# Worked example: the bulk modulus and density of crystals of space group Cm

The table below lists the bulk modulus and density of 15 crystals of space group Cm. All values were calculated with MACE-MPA-0 in MACE.

| crystal | bulk modulus (GPa) | density (g/cm³) |
|---|---|---|
| Si8GeSn2C5 | 87 | 3.9 |
| Nb5Se3S | 125 | 7.3 |
| Si8GeSn2Pb | 68 | 4.2 |
| In6PN5 | 97 | 6.2 |
| Si3Ge3SnC | 62 | 4.6 |
| MnHgS2 | 47 | 5.4 |
| ZnCdCu2O4 | 107 | 5.8 |
| TaNb2CoRu8 | 257 | 11.6 |
| In4SbAsP2 | 54 | 5.1 |
| ScAlIn4N6 | 121 | 5.7 |
| Nb3V2N5 | 330 | 7.3 |
| Ti3NbCN3 | 265 | 6.1 |
| ZnCuO2 | 120 | 5.5 |
| Ga6In2SbAsP6 | 68 | 4.5 |
| Ga2In2Sb3P | 46 | 5.2 |

There is a general tendency for the bulk modulus to be higher where the density is higher. Not every crystal fits this picture. For MnHgS2 the density is 5.4 g/cm³, which is higher than the 3.9 g/cm³ of Si8GeSn2C5, but for Si8GeSn2C5 the bulk modulus is 87 GPa, and that of MnHgS2, 47 GPa, is lower.